## Crystals with the rock-salt structure: computed Fermi velocity, bulk modulus, elastic constant C44 and Young's modulus

Below you will find Fermi velocity, bulk modulus, elastic constant C44 and Young's modulus of 12 crystals with the rock-salt structure. The numbers come from PBE calculations run in VASP 6.6.1.

| crystal | mean Fermi velocity (×10⁵ m/s) | bulk modulus (GPa) | C44 (GPa) | Young's modulus (GPa) |
|---|---|---|---|---|
| SiC | 5.0 | 243 | 298 | 469.50 |
| VB | 4.2 | 233 | 100 | 354.71 |
| NiH | 4.1 | 198 | 78 | 185.20 |
| CuO | 4.5 | 178 | 49 | 97.03 |
| TbN | 0.9 | 143 | 111 | 266.29 |
| TbO | 1.0 | 127 | 70 | 206.98 |
| ScSe | 6.3 | 82 | 21 | 100.56 |
| ErS | 0.6 | 68 | 38 | 127.45 |
| PrP | 0.4 | 63 | 31 | 107.94 |
| CdSe | 4.1 | 61 | 25 | 71.53 |
| MnS | 5.5 | 53 | 38 | 95.81 |
| EuTe | 1.4 | 34 | 15 | 57.73 |

The Fermi velocity is highest for ScSe, at 6.3 ×10⁵ m/s, and lowest for PrP, at 0.4 ×10⁵ m/s. Knowing the Fermi velocity of a crystal here tells you little about its bulk modulus.